## Data brief: density, minimum optical phonon frequency, volume per atom and band gap of crystals of four elements

This brief covers 8 crystals of four elements. For each, it gives density, minimum optical phonon frequency, volume per atom and band gap. The values come from LDA calculations run in VASP.

```
crystal,structure,density (g/cm³),min. optical phonon at Γ (cm⁻¹),volume per atom (Å³),band gap (eV)
Hg4TeSe2S,Amm2,8.118,10.81,28.6,0.0
Mg2HfPbO6,Amm2,6.216,-158.47,14.2,1.0
YScInN3,P3m1,6.502,107.87,12.4,1.1
Al2Ga2InP5,Imm2,3.694,64.67,20.8,1.3
HfTi2Pb3O9,Cm,9.167,29.56,12.6,2.0
LuTaSi2O8,I-4m2,7.044,115.30,10.6,3.5
K2CdSe2O6,R-3m,4.397,-60.24,15.3,4.0
La2YAlO6,R-3,6.478,75.45,12.6,4.3
```

The volume per atom and the minimum optical phonon frequency tend to move in opposite directions. Crystals with a larger volume per atom mostly have a lower minimum optical phonon frequency. Hg4TeSe2S and Mg2HfPbO6 form an exception. Hg4TeSe2S has a larger volume per atom (28.6 Å³ against 14.2 Å³). Its minimum optical phonon frequency is higher all the same (10.81 cm⁻¹ against -158.47 cm⁻¹). The highest minimum optical phonon frequency belongs to LuTaSi2O8, at 115.30 cm⁻¹. The lowest belongs to Mg2HfPbO6, at -158.47 cm⁻¹. Some phonon frequencies in the table are negative. These are imaginary frequencies. They mean the structure is not stable in this form.